**Films that contain gallium: density of states near the Fermi level and surface energy**

Below are density of states near the Fermi level and surface energy of 7 films that contain gallium. All values come from PBE calculations in GPAW.

| crystal | crystal structure | film | DOS within 0.2 eV of the Fermi level (states/eV per atom) | surface energy (J/m²) |
|---|---|---|---|---|
| GaBi(100) | P4/nmm | 4.7 Å | 0.286 | 0.33 |
| Li2GaPTe(110) | P4/mmm | 7.7 Å | 0.377 | 0.39 |
| SrGa2In2(010) | Imm2 | 4.9 Å | 0.640 | 0.51 |
| LuGa3(111) | Cu3Au type | 12.2 Å | 0.400 | 0.89 |
| Zn2GaNi3(110) | P4/mmm | 3.9 Å | 0.664 | 1.40 |
| HfGaNi2As(100) | I4mm | 5.7 Å | 0.598 | 1.49 |
| V2Ga5(100) | P4/mbm | 9.0 Å | 0.852 | 1.49 |

The density of states near the Fermi level and the surface energy largely follow each other: a higher density of states near the Fermi level usually comes with a higher surface energy. The trend does not hold for Zn2GaNi3(110) and HfGaNi2As(100). With 0.664 states/eV per atom against 0.598 states/eV per atom, the density of states near the Fermi level of Zn2GaNi3(110) is higher, while its surface energy, 1.40 J/m² against 1.49 J/m², is lower. Of the crystals listed, V2Ga5(100) has the highest density of states near the Fermi level (0.852 states/eV per atom) and GaBi(100) the lowest density of states near the Fermi level (0.286 states/eV per atom).